The maximum zone-centre phonon frequency without LO shift, Young's modulus and minimum optical phonon frequency given here for 17 crystals that contain sulfur come from PBE+D3(BJ) calculations in VASP.

```
crystal	structure	max. phonon at Γ, no LO shift (cm⁻¹)	Young's modulus (GPa)	min. optical phonon at Γ (cm⁻¹)
ReTeS	P-6m2	367.46	59.13	29.5
In2SeS	P3m1	273.04	39.58	23.1
ZrS3	P2_1/m	514.77	64.68	79.0
ZrHfSeS3	Pm	316.82	66.32	65.0
ReTeS	R3m	379.29	61.69	104.6
MgSnS2	I4mm	336.84	52.76	50.8
Zr2Se3S	P3m1	310.60	65.38	29.8
Hf4SeS7	P3m1	330.31	68.15	58.1
Al4Te2SeS	Cm	453.58	39.22	53.1
Bi2Sb2Te3S3	R3m	239.54	59.74	21.0
W2Mo2SeS7	P3m1	465.28	113.52	19.6
SeS2	C2	436.59	28.60	80.2
BiSbS2I2	Pmn2_1	311.60	31.86	28.6
Sn2SeS3	P3m1	336.42	55.11	29.1
Pt2TeSe2S	P3m1	278.31	108.69	45.3
ScBiTe2S	R3m	243.86	69.77	40.3
GaS	P6_3/mmc	359.45	54.97	20.6
```

Knowing the Young's modulus says little here about the maximum zone-centre phonon frequency without LO shift. With almost equal Young's modulus, 59.13 GPa for ReTeS (P-6m2) and 59.74 GPa for Bi2Sb2Te3S3, the two differ clearly in maximum zone-centre phonon frequency without LO shift: 367.46 cm⁻¹ against 239.54 cm⁻¹.